Table of bulk modulus, Young's modulus, minimum optical phonon frequency and lattice parameter a for crystals of space group I2_12_12_1

For 9 crystals of space group I2_12_12_1 we computed the bulk modulus, Young's modulus, minimum optical phonon frequency and lattice parameter a with PET-OMat-S in UPET, and the results are collected in the table.

| crystal | bulk modulus (GPa) | Young's modulus (GPa) | min. optical phonon at Γ (cm⁻¹) | a (Å) |
|---|---|---|---|---|
| InAgAsCl | 12.2 | 22 | 18.34 | 6.27 |
| AlAgTeS | 43.7 | 42 | 18.51 | 5.94 |
| MgPbAsP | 42.3 | 47 | 47.67 | 6.04 |
| AlCuTeS | 60.4 | 72 | 51.70 | 5.73 |
| SiGeSn2 | 48.2 | 76 | 53.93 | 6.13 |
| MgSnBiP | 37.6 | 44 | 54.36 | 6.04 |
| MgSnSbP | 41.6 | 52 | 63.21 | 6.13 |
| ZnSnTeC | 63.6 | 88 | 73.99 | 5.37 |
| AlGaAsN | 101.5 | 155 | 111.82 | 5.10 |

A higher bulk modulus is usually found in the crystals with a higher Young's modulus, although not in every case. An example that breaks the trend is MgSnSbP, which has a higher Young's modulus than AlAgTeS (52 GPa and 42 GPa) but a bulk modulus that is lower (41.6 GPa and 43.7 GPa). The Young's modulus spans the range from 22 GPa for InAgAsCl to 155 GPa for AlGaAsN. The mean Young's modulus is 90 GPa among the 3 crystals that contain aluminium and 55 GPa among the rest.